Using r2SCAN as implemented in VASP 6.6.1, the lattice parameter a and density of 12 crystals with the rutile structure were calculated. The results are shown below.

```
crystal   a (Å)  density (g/cm³)
CaSi2    5.6090            1.673
CaCl2    6.4058            2.154
TiSe2    6.1817            5.002
PbS2     6.3530            5.636
TeO2     5.0419            6.128
MoO2     4.6382            6.182
SbO2     4.9173            6.311
RhO2     4.4901            7.180
BiO2     5.1090            8.657
TaO2     4.9741           10.021
AuO2     4.5775           10.680
OsO2     4.4832           11.444
```

CaCl2 shows the largest lattice parameter a in the table (6.4058 Å), while the smallest belongs to OsO2 (4.4832 Å). The lattice parameter a and the density tend to move in opposite directions: a larger lattice parameter a usually comes with a lower density. For BiO2 (lattice parameter a 5.1090 Å, density 8.657 g/cm³) and MoO2 (lattice parameter a 4.6382 Å, density 6.182 g/cm³), the tendency fails: the larger lattice parameter a belongs to BiO2, yet its density is higher.